# Point defects in crystals that contain nitrogen and their calculated density of states near the Fermi level, maximum shift of a host atom and defect formation energy

PBEsol calculations with VASP were performed for 10 point defects in crystals that contain nitrogen, and the resulting density of states near the Fermi level, maximum shift of a host atom and defect formation energy are given in the table.

```
crystal    crystal structure                                                                        defect  DOS within 0.4 eV of the Fermi level (states/eV per atom)  max. shift of a host atom (Å)  defect formation energy (eV)
In4CN3                 Pm-3m                                             N-on-C antisite, cell of 32 atoms                                                       0.29                          0.024                         −2.71
TaWN2                   Imm2                                                   W vacancy, cell of 31 atoms                                                       0.22                          0.112                         −1.67
ZrTiN2                P4/mmm  Zr-on-Ti antisite, +1.5% biaxial strain in the (001) plane, cell of 32 atoms                                                       0.39                          0.054                         −0.41
ZrHfN2                P4/mmm  Zr-on-Hf antisite, −0.8% biaxial strain in the (001) plane, cell of 32 atoms                                                       0.29                          0.038                         −0.02
HfTaNb2N4               P3m1                                    Nb vacancy (site 2 of 2), cell of 31 atoms                                                       0.29                          0.077                          3.02
TaNbCN                   R3m                                              N interstitial, cell of 29 atoms                                                       0.33                          0.238                          3.34
Zr2HfTiN4               Pmm2                                    Zr vacancy (site 2 of 2), cell of 31 atoms                                                       0.35                          0.085                          3.60
HfTiN                   Cmmm                                                  Ti vacancy, cell of 23 atoms                                                       0.56                          0.130                          3.73
Al2PN                   R-3m                                                   N vacancy, cell of 27 atoms                                                       0.32                          0.118                          3.73
HfN                rock salt                                              N interstitial, cell of 33 atoms                                                       0.28                          0.309                          6.94
```

The largest maximum shift of a host atom is found for the N interstitial in HfN (0.309 Å), the smallest for the N-on-C antisite in In4CN3 (0.024 Å). A broad positive correlation between maximum shift of a host atom and defect formation energy is observed, with a larger maximum shift of a host atom mostly going together with a higher defect formation energy.

An exception is provided by the W vacancy in TaWN2 and the Zr-on-Hf antisite in ZrHfN2: the W vacancy in TaWN2 has the larger maximum shift of a host atom (0.112 Å against 0.038 Å), yet its defect formation energy is lower (−1.67 eV against −0.02 eV). The mean maximum shift of a host atom is 0.059 Å for the 3 members that contain zirconium and 0.144 Å for the remainder of the set.